I ran LDA calculations in CP2K 2026.2 for 11 crystals of space group Amm2 that contain nitrogen, and the table collects the resulting band gaps. The atomic positions and cell shapes were taken from a prior rev-vdW-DF2 relaxation. The mean atomic mass column comes from the chemical formula alone, not from the calculations.

```
crystal	mean atomic mass (u)	band gap (eV)
B7SbN8	19.3	0.0
ScBN2	20.9	0.0
B2SbN3	30.9	0.0
ScB2N3	18.1	0.3
InB2N3	29.7	0.3
InBN2	38.4	0.5
InB7N8	18.9	0.9
ScB7N8	14.5	1.6
AlB5N6	13.8	2.2
AlBN2	16.5	2.4
AlB2N3	15.1	3.1
```

If you take only the 3 crystals that contain aluminium, their mean band gap is 2.6 eV. For the others it is 0.5 eV. If you compare mean atomic masses and band gaps, the crystals with the higher mean atomic masses mostly have the smaller band gaps. The trend does not hold everywhere. InBN2 has a higher mean atomic mass than B7SbN8 (38.4 u vs. 19.3 u), and still its band gap (0.5 eV) is larger than that of B7SbN8 (0.0 eV).